Crystals of space group P-4m2 that contain gold, with calculated bulk modulus, formation energy, lattice parameter a and Young's modulus

The table listed the bulk modulus, formation energy, lattice parameter a and Young's modulus of 7 crystals of space group P-4m2 that contain gold, calculated with PET-MAD-S 1.6 in UPET 0.3.1.

| crystal | bulk modulus (GPa) | formation energy (eV/atom) | a (Å) | Young's modulus (GPa) |
|---|---|---|---|---|
| ZrTa5Au2 | 156 | −0.08 | 5.261 | 144 |
| Nb6AuIr | 167 | −0.29 | 5.189 | 133 |
| Nb2CuAuSi4 | 146 | −0.36 | 3.615 | 205 |
| Ti2CuAuSi4 | 118 | −0.37 | 3.626 | 175 |
| Hf2CuAuSi4 | 129 | −0.42 | 3.709 | 190 |
| Zr2CuAuSi4 | 122 | −0.50 | 3.735 | 189 |
| Li4AgAuSb2 | 52 | −0.54 | 4.660 | 58 |

Crystals with a larger lattice parameter a tended to have a lower Young's modulus. Compared with Li4AgAuSb2, ZrTa5Au2 had a larger lattice parameter a, 5.261 Å against 4.660 Å, but a higher Young's modulus, 144 GPa against 58 GPa, contrary to the tendency.